## Screening of crystals of space group R3m that contain sulfur by net spin moments per atom

Using VASP with r2SCAN, we computed the net spin moments per atom for a set of 9 crystals of space group R3m that contain sulfur, listed in the table that follows. The geometries used here come from an earlier relaxation with PBE. The mean atomic mass in the table is not a calculated result but follows directly from each formula.

| crystal | mean atomic mass (u) | net moment per atom (μB) |
|---|---|---|
| EuTlSeS | 116.84 | 1.5 |
| MnCdS2 | 57.87 | 1.2 |
| FeAgSO | 52.94 | 0.9 |
| MgCr4S8 | 37.60 | 0.8 |
| LiCrSeS | 42.49 | 0.8 |
| CrAgS2 | 56.00 | 0.8 |
| MnGe3Se3S | 67.73 | 0.6 |
| CdNiS2 | 58.81 | 0.4 |
| AgRuSO | 64.25 | 0.3 |

The net spin moment per atom spans from 0.3 μB for AgRuSO up to 1.5 μB for EuTlSeS. We see no clear connection between the net spin moment per atom and the mean atomic mass across these crystals.